Formation energy and band gap of crystals that contain mercury, calculated values

For this sheet I ran PBEsol calculations in Quantum ESPRESSO 7.5 on 8 crystals that contain mercury. The table gives the resulting formation energy and band gap. I obtained the mean atomic mass from the formula of each crystal, not from the calculations.

| crystal | structure | formation energy (eV/atom) | mean atomic mass (u) | band gap (eV) |
|---|---|---|---|---|
| K2HgO2 | I4/mmm | −1.1263 | 62.16 | 2.144 |
| Rb3KHg2O4 | Amm2 | −1.0797 | 76.07 | 2.098 |
| Zn3HgS4 | P3m1 | −0.6342 | 65.62 | 0.798 |
| NaLiHgTe2 | P-4m2 | −0.5023 | 97.14 | 0.297 |
| SrHg2As2 | I4/mmm | −0.3668 | 127.73 | 0.000 |
| HgSe | rock salt | −0.1047 | 139.78 | 0.000 |
| Ba2MnHgO4 | P4/mmm | −2.0547 | 74.27 | 0.000 |
| ZnHgSe2 | P6_3mc | −0.3933 | 105.98 | 0.000 |

Of the crystals in the table, 3 contain oxygen. Their mean band gap is 1.414 eV, against 0.219 eV for the remaining ones. The mean atomic mass and the band gap tend to move in opposite directions: where the mean atomic mass is higher, the band gap is mostly smaller. I note an exception in NaLiHgTe2 and Ba2MnHgO4: NaLiHgTe2 has the higher mean atomic mass (97.14 u, against 74.27 u for Ba2MnHgO4), while its band gap of 0.297 eV is larger than the 0.000 eV of Ba2MnHgO4.